The table below lists the maximum atomic spin moment and gap between filled and empty levels of 12 point defects in crystals that contain oxygen, all calculated with LDA in SIESTA 5.4.2. The geometries entering these calculations come from an earlier relaxation with HSE06.

| crystal | crystal structure | defect | max. spin moment of an atom (μB) | gap between filled and empty levels (eV) |
|---|---|---|---|---|
| Sr4SnO6 | R-3c | Bi-doped, cell of 44 atoms | 0.2 | 0.090 |
| In2Ge2O7 | C2/m | Bi-doped, cell of 33 atoms | 0.2 | 0.000 |
| MgAl2O4 | Cmcm | Cd-doped, cell of 70 atoms | 0.3 | 0.188 |
| CaTa4O11 | P6_322 | Hf-doped, cell of 32 atoms | 0.4 | 0.284 |
| KPH2O4 | Fdd2 | Si-doped, cell of 32 atoms | 0.4 | 0.145 |
| Ta3NbO10 | P1 | Ta vacancy (site 1 of 3), cell of 27 atoms | 0.4 | 0.960 |
| TaBiO4 | P-1 | Ge-doped, cell of 24 atoms | 0.5 | 0.379 |
| CdSiSnO5 | C2/c | Si vacancy, cell of 47 atoms | 0.5 | 0.046 |
| Ta2O5 | C2/c | Ge-doped, cell of 28 atoms | 0.6 | 0.208 |
| ZrO2 | P4_2/nmc | Re-doped, cell of 48 atoms | 0.7 | 0.000 |
| ScTaO4 | P2/c | 12.5% Ir | 1.0 | 0.000 |
| SiO2 | P4_12_12 | 12.5% C | 1.7 | 1.410 |

Knowing the gap between filled and empty levels of a crystal in this table tells us little about its maximum atomic spin moment.